Values of minimum direct gap, effective electron mass and effective hole mass calculated for crystals that contain nitrogen

The minimum direct gap, effective electron mass and effective hole mass reported here for 11 crystals that contain nitrogen are calculated values. They were obtained with CP2K 2026.2, using optB88-vdW. Structural relaxation was carried out with PBE before the calculations reported here.

```
crystal,minimum direct gap (eV),electron mass (mₑ),hole mass (mₑ)
Al2GaB2N5 (R3m),3.5,0.4,0.664
AlGaBN3 (P3m1),3.2,0.4,0.628
Sc5InN6 (C2/m),1.6,0.4,0.470
Sc2Ga2InN5 (R-3m),1.4,0.3,0.718
ScGaBN3 (P3m1),2.4,0.3,0.639
Sc5Al3N8 (P2/m),0.6,0.3,0.329
Al4PN3 (Pm),0.6,0.3,0.415
Zr3Sn3N8 (Imm2),0.9,0.2,0.725
Al3Ga3As5N (Pmm2),0.5,0.2,0.140
GaInBN3 (P3m1),0.8,0.2,0.383
InBN2 (R3m),0.8,0.2,0.316
```

- The minimum direct gaps and effective hole masses in the table are broadly correlated: crystals with a larger minimum direct gap mostly show a larger effective hole mass.
- One deviation from the trend is found when AlGaBN3 is compared with Zr3Sn3N8: with a larger minimum direct gap (3.2 eV against 0.9 eV), AlGaBN3 nevertheless has an effective hole mass that is smaller (0.628 mₑ against 0.725 mₑ).
- Among the crystals in the table, 5 contain boron. Their mean minimum direct gap is 2.1 eV, while that of the others is 0.9 eV.
- The minimum direct gap is largest for Al2GaB2N5 (3.5 eV) and smallest for Al3Ga3As5N (0.5 eV).